**Computed volume per atom, density and density of states near the Fermi level across crystals of three elements**

This table covers 9 crystals of three elements. It shows volume per atom, density and density of states near the Fermi level. Each value is an r2SCAN result from VASP 6.6.1.

| crystal | structure | volume per atom (Å³) | density (g/cm³) | DOS within 0.2 eV of the Fermi level (states/eV per atom) |
|---|---|---|---|---|
| Cu4As2Se | P-6m2 | 18.4 | 6.2 | 0.588 |
| Ti3PdSi4 | Pm | 14.8 | 5.1 | 0.606 |
| Ta2NbGe3 | P-3m1 | 17.9 | 10.4 | 0.610 |
| NiBiO3 | R-3c | 11.0 | 9.5 | 0.378 |
| CaIr2As2 | I4/mmm | 19.1 | 10.0 | 0.362 |
| Pb2BrN | R-3m | 23.9 | 8.8 | 0.093 |
| In2AsP | P4/mmm | 21.9 | 6.4 | 0.556 |
| ZrV2N3 | P-3m1 | 9.8 | 6.7 | 0.712 |
| ZrTi3Si4 | Pmmm | 15.3 | 4.7 | 0.498 |

Density and density of states near the Fermi level do not follow each other in any clear way in this set. At the top of the range is Ta2NbGe3, with the highest density: 10.4 g/cm³. At the bottom is ZrTi3Si4, with 4.7 g/cm³.